For this numerical experiment the change in volume per atom and distance to the site's neighbours of 16 point defects in crystals that contain germanium were calculated with AM05, using VASP, and the results are collected in the following table.

```
crystal      crystal structure                                         defect  change in volume (%)  mean distance to neighbours (Å)
Mg2Ge             antifluorite                     Ca-doped, cell of 24 atoms                  2.52                            2.831
Ge4Sn                    I-4m2                                       6.25% Sb                  3.32                            2.754
Co2SiGe                   P2_1                                         25% Sb                  5.64                            2.695
Ni6Pt2Si7Ge                 Pm                                       16.7% Al                  5.61                            2.670
Ge                    P6_3/mmc                     Sb-doped, cell of 32 atoms                  2.16                            2.649
Si2GeSn                  P-4m2  25% Mg, +2% biaxial strain in the (001) plane                  0.84                            2.597
LiPd2Ge                Heusler                                       12.5% Al                 -0.19                            2.593
Si4Ge7Sn                  P3m1                     As-doped, cell of 36 atoms                  1.09                            2.530
Si4GeSn                   P3m1                     As-doped, cell of 24 atoms                  0.67                            2.489
SiGe3                    P-6m2                     As-doped, cell of 32 atoms                  0.25                            2.483
SiGe2Pb                  P-4m2                                         25% Ga                 -4.38                            2.478
SiGe7                      R3m                     Al-doped, cell of 32 atoms                  0.73                            2.458
SiGe                        Cm                     Al-doped, cell of 32 atoms                  0.53                            2.450
Si3Ge5                      Cm                      P-doped, cell of 32 atoms                 -0.56                            2.390
SiGe2                     C2/m                      B-doped, cell of 24 atoms                 -4.21                            2.134
Si2GeN4                    R3m                      O-doped, cell of 28 atoms                  1.46                            1.954
```

A general tendency emerges from the data, in that a larger change in volume per atom is usually found in crystals with a larger distance to the site's neighbours. An exception to the trend appears when LiPd2Ge with 12.5% Al is compared with O-doped Si2GeN4. The distance to the site's neighbours of LiPd2Ge with 12.5% Al, 2.593 Å, is larger than that of O-doped Si2GeN4, 1.954 Å, and still its change in volume per atom is smaller, -0.19 % against 1.46 %.